Calculated maximum atomic spin moment and gap between filled and empty levels for point defects in crystals that contain aluminium

For 7 point defects in crystals that contain aluminium, the maximum atomic spin moment and gap between filled and empty levels were calculated with AM05 in Quantum ESPRESSO and collected in the table below. The geometries used here came from an earlier relaxation with PBEsol.

| crystal | crystal structure | defect | max. spin moment of an atom (μB) | gap between filled and empty levels (eV) |
|---|---|---|---|---|
| Al2O3 | R-3c | Ge-doped, cell of 40 atoms | 0.21 | 0.07 |
| TaAlO4 | Cmmm | W-doped, cell of 24 atoms | 0.28 | 0.03 |
| LiAlO2 | R-3m | Pb-doped, −0.75% biaxial strain in the (0001) plane, cell of 28 atoms | 0.15 | 0.05 |
| ScAl2GaO6 | R3 | Ge-doped, cell of 40 atoms | 0.19 | 0.00 |
| AlBO3 | R-3c | Ge-doped, cell of 40 atoms | 0.14 | 0.45 |
| Al2SiO5 | P-1 | Si vacancy (site 1 of 2), cell of 31 atoms | 0.74 | 0.00 |
| AlGa3O6 | R3 | Al vacancy, cell of 39 atoms | 0.33 | 0.00 |

A larger gap between filled and empty levels mostly went together with a smaller maximum atomic spin moment. The tendency did not hold for W-doped TaAlO4 and Ge-doped ScAl2GaO6. With a larger gap between filled and empty levels (0.03 eV against 0.00 eV), W-doped TaAlO4 nevertheless had the larger maximum atomic spin moment of the two (0.28 μB against 0.19 μB).